# Calculated density of states near the Fermi level, surface energy and work function for films that contain carbon

Using PBEsol in SIESTA, the density of states near the Fermi level, surface energy and work function were calculated for 12 films that contain carbon, and the results are tabulated below.

| crystal | crystal structure | film | DOS within 0.2 eV of the Fermi level (states/eV per atom) | surface energy (J/m²) | work function (eV) |
|---|---|---|---|---|---|
| Hf3C2N(001) | I4/mmm | 6.9 Å | 0.21 | 2.16 | 3.296 |
| Ti2Mo2CN(100) | Imm2 | 8.4 Å | 0.85 | 2.32 | 3.468 |
| ZrHf2WC4(010) | C2/m | 4.8 Å | 0.42 | 3.61 | 3.477 |
| W2C(001) | Pbcn | 10.4 Å | 0.63 | 3.93 | 3.525 |
| Zr2SiC(010) | Pmc2_1 | 10.1 Å | 0.48 | 2.32 | 3.614 |
| TaMoCN(11-20) | P3m1 | 4.4 Å | 0.43 | 3.26 | 3.865 |
| Ta5NbC6(100) | C2/m | 14.2 Å | 0.38 | 3.75 | 3.994 |
| Ta3CN2(010) | Amm2 | 18.3 Å | 0.34 | 3.60 | 4.282 |
| Si3GeSn2C4(11-20) | R3m | 5.1 Å | 0.33 | 1.47 | 4.642 |
| Si3C(11-20) | R3m | 6.8 Å | 0.33 | 1.19 | 4.711 |
| Si2GeC(11-20) | P3m1 | 8.7 Å | 0.23 | 0.91 | 4.759 |
| Si9C(11-20) | R3m | 5.5 Å | 0.32 | 1.17 | 4.872 |

W2C(001) has the highest surface energy (3.93 J/m²), while Si2GeC(11-20) has the lowest surface energy (0.91 J/m²). As a tendency, a higher density of states near the Fermi level goes with a higher surface energy. Ti2Mo2CN(100) and Ta5NbC6(100) run against this: Ti2Mo2CN(100) has the higher density of states near the Fermi level (0.85 states/eV per atom against 0.38 states/eV per atom), yet its surface energy is lower, 2.32 J/m² against 3.75 J/m². A further exception is Zr2SiC(010) against Ta3CN2(010). Zr2SiC(010) has the higher density of states near the Fermi level (0.48 states/eV per atom against 0.34 states/eV per atom), yet its surface energy, at 2.32 J/m², is lower than the 3.60 J/m² of Ta3CN2(010). The mean surface energy is 1.41 J/m² over the 5 crystals that contain silicon and 3.23 J/m² over the remainder.